The table lists Debye temperature and bulk modulus for 17 crystals that contain oxygen. All values were calculated with SevenNet-0 in SevenNet 0.13.0. The calculations say nothing about whether each crystal can be made. Some are only known on paper.

```
crystal               structure  elastic Debye temperature (K)  bulk modulus (GPa)
SiO2                     rutile                         1165.5              310.19
CaNbO3         cubic perovskite                          499.5              178.59
BaNaNb2O6                P4/mmm                          547.8              168.93
AlIn3O6                     R-3                          441.6              163.87
Sr2TiTaO6                 Fm-3m                          496.6              163.16
Y2TiNiO6                 P2_1/c                          517.1              153.32
ScAlGa4In2O12                P1                          478.7              139.31
ZrNbO4                    P-4m2                          409.9              137.88
GdGaO3                     C2/m                          345.3              136.87
LiGaSn2O6                    R3                          445.7              132.54
MnIn4FeO8                 F-43m                          362.1              127.69
SnPbSO2                  P4/mmm                          334.2               93.65
Cd3Cu4O7                   Imm2                          273.2               88.94
Ag6SbAsO8                   P23                          170.1               70.40
Fe2Sb2O7                   C2/m                          297.0               60.82
Ca3GeO                    Pm-3m                          379.9               58.30
TiSiO4                   C222_1                          399.9               14.80
```

Sorting by the bulk modulus roughly sorts the crystals by the Debye temperature as well, in the same direction. The tendency does not hold for SnPbSO2 and TiSiO4. SnPbSO2 has a higher bulk modulus (93.65 GPa vs. 14.80 GPa). Its Debye temperature is nonetheless lower (334.2 K vs. 399.9 K). The highest Debye temperature belongs to SiO2. The lowest belongs to Ag6SbAsO8.